Summary of maximum zone-centre phonon frequency without LO shift and lattice parameter a for crystals of the CsCl type

For 8 crystals of the CsCl type, the maximum zone-centre phonon frequency without LO shift and lattice parameter a were calculated with vdW-DF-C09 in SIESTA. The results are given in the following table.

```
crystal  max. phonon at Γ, no LO shift (cm⁻¹)  a (Å)
AgPb                                     95.8   3.59
CoPt                                    190.8   2.98
MgAg                                    232.3   3.29
WMo                                     190.9   3.15
RuSi                                    235.2   2.92
LiAg                                    349.3   3.10
InAg                                    115.1   3.44
AgSn                                    106.1   3.51
```

In general, crystals with a larger lattice parameter a have a lower maximum zone-centre phonon frequency without LO shift, although the relation is not strict. This does not hold for MgAg and CoPt. The lattice parameter a is 3.29 Å for MgAg and 2.98 Å for CoPt, whereas the maximum zone-centre phonon frequency without LO shift is 232.3 cm⁻¹ for MgAg and 190.8 cm⁻¹ for CoPt, so that the maximum zone-centre phonon frequency without LO shift of MgAg is higher. Averaged over the 5 crystals that contain silver, the lattice parameter a is 3.39 Å. For the others, the average is 3.02 Å.